We calculated volume per atom and formation energy for 13 crystals of space group C2/m. The method was SevenNet-0, and the program was SevenNet. Unlike the other columns, the mean atomic mass follows from the formula and was not calculated.

<table>
<tr><th>crystal</th><th>mean atomic mass (u)</th><th>volume per atom (Å³)</th><th>formation energy (eV/atom)</th></tr>
<tr><td>LiCuO2</td><td>26</td><td>9.8</td><td>-1.119</td></tr>
<tr><td>ZrTiW2C4</td><td>69</td><td>11.0</td><td>-0.508</td></tr>
<tr><td>HfNb5N6</td><td>61</td><td>11.1</td><td>-1.162</td></tr>
<tr><td>Al6C5</td><td>20</td><td>11.1</td><td>0.277</td></tr>
<tr><td>Zr3HfO8</td><td>48</td><td>11.3</td><td>-3.360</td></tr>
<tr><td>NiCu5</td><td>63</td><td>11.5</td><td>0.017</td></tr>
<tr><td>Mg2As2O7</td><td>28</td><td>12.3</td><td>-1.880</td></tr>
<tr><td>MgCd2C3N6</td><td>31</td><td>12.8</td><td>-0.227</td></tr>
<tr><td>Sr2ZrGeO6</td><td>44</td><td>12.9</td><td>-2.782</td></tr>
<tr><td>HfTiO4</td><td>48</td><td>13.0</td><td>-3.311</td></tr>
<tr><td>TaVSi4</td><td>57</td><td>13.9</td><td>-0.385</td></tr>
<tr><td>Ba2LaTaO6</td><td>69</td><td>16.6</td><td>-3.143</td></tr>
<tr><td>Al5GaAs6</td><td>55</td><td>18.9</td><td>-0.185</td></tr>
</table>

For the formation energy, Zr3HfO8 marks the low end of the table and Al6C5 the high end. In these data, the volume per atom does not follow the formation energy in any clear way. For the 6 crystals that contain oxygen, the mean formation energy is -2.599 eV/atom. For the rest it is -0.310 eV/atom.